### Table of minimum optical phonon frequency, formation energy and lattice parameter a for crystals of the Cu3Au type

For each of 13 crystals of the Cu3Au type, the table gives the minimum optical phonon frequency, formation energy and lattice parameter a as calculated with r2SCAN in the unnamed plane-wave code.

| crystal | min. optical phonon at Γ (cm⁻¹) | formation energy (eV/atom) | a (Å) |
|---|---|---|---|
| TiAl3 | 271.4 | -0.42 | 3.9555 |
| TiNi3 | 204.5 | -0.45 | 3.5718 |
| Ni3Ge | 170.3 | -0.24 | 3.5326 |
| Ni3Pd | 163.5 | 0.04 | 3.6077 |
| TiGa3 | 146.5 | -0.33 | 3.9506 |
| TiPd3 | 138.8 | -0.66 | 3.8926 |
| Fe3Pt | 117.1 | -0.15 | 3.7447 |
| Al3Pt | 112.9 | -0.50 | 3.8991 |
| TiPt3 | 100.2 | -0.92 | 3.9207 |
| TaPt3 | 98.1 | -0.57 | 3.9708 |
| Al3In | 92.7 | 0.18 | 4.1974 |
| ThPb3 | 67.7 | -0.33 | 4.8949 |
| BaSn3 | -83.1 | -0.35 | 4.9685 |

The formation energy does not follow the lattice parameter a in any clear way here. The 5 crystals that contain titanium have a mean formation energy of -0.56 eV/atom, the others a mean of -0.24 eV/atom. Along TiNi3 -0.45 eV/atom, TiPd3 -0.66 eV/atom, TiPt3 -0.92 eV/atom, where one element moves down its group, the formation energy falls step by step. Negative values in the table below stand for imaginary frequencies. Where one appears, the structure is not stable in the form given.